# Data for crystals that contain calcium: effective hole mass, minimum optical phonon frequency, effective electron mass and mean nearest-neighbour distance

I used GPAW with PBEsol to calculate the effective hole mass, minimum optical phonon frequency, effective electron mass and mean nearest-neighbour distance of 12 crystals that contain calcium. The table collects the results.

| crystal | structure | hole mass (mₑ) | min. optical phonon at Γ (cm⁻¹) | electron mass (mₑ) | mean nearest-neighbour distance (Å) |
|---|---|---|---|---|---|
| Ca2TaBiO6 | C2/m | 0.561 | -63.59 | 0.476 | 2.0903 |
| CaHfO3 | cubic perovskite | 1.245 | -164.31 | 0.497 | 2.2105 |
| CaMoS4 | I4_1/a | 1.041 | 23.36 | 0.845 | 2.3111 |
| SrCaO2 | P-6m2 | 0.792 | 146.53 | 0.757 | 2.4549 |
| CaZn2P2 | P-3m1 | 0.218 | 88.89 | 0.324 | 2.5063 |
| Ca3BiN | Pm-3m | 0.113 | 98.01 | 0.129 | 2.6273 |
| Ca2MgS3 | P-3m1 | 0.505 | 128.71 | 0.430 | 2.7219 |
| CaZnHgTe3 | P3m1 | 0.289 | 12.55 | 0.064 | 2.7584 |
| CaMg2BiAs | P3m1 | 0.180 | 81.26 | 0.086 | 2.8161 |
| NaCaAs | P4/nmm | 2.365 | -50.34 | 0.194 | 2.8658 |
| CaMgGe | half-Heusler | 1.027 | 206.72 | 0.326 | 2.9106 |
| CaMg2Bi2 | P-3m1 | 0.100 | 57.12 | 0.045 | 2.9872 |

As a rule, the effective electron mass falls as the mean nearest-neighbour distance rises in this table, though not in every case. One deviation concerns CaMgGe and Ca3BiN: with 2.9106 Å against 2.6273 Å, CaMgGe has the larger mean nearest-neighbour distance, yet its effective electron mass, 0.326 mₑ, is larger than the 0.129 mₑ of Ca3BiN. Of the crystals listed, CaMg2Bi2 has the largest mean nearest-neighbour distance (2.9872 Å) and Ca2TaBiO6 the smallest mean nearest-neighbour distance (2.0903 Å).

I list imaginary phonon frequencies as negative numbers in this table. Wherever one appears, the structure is not stable in the form given.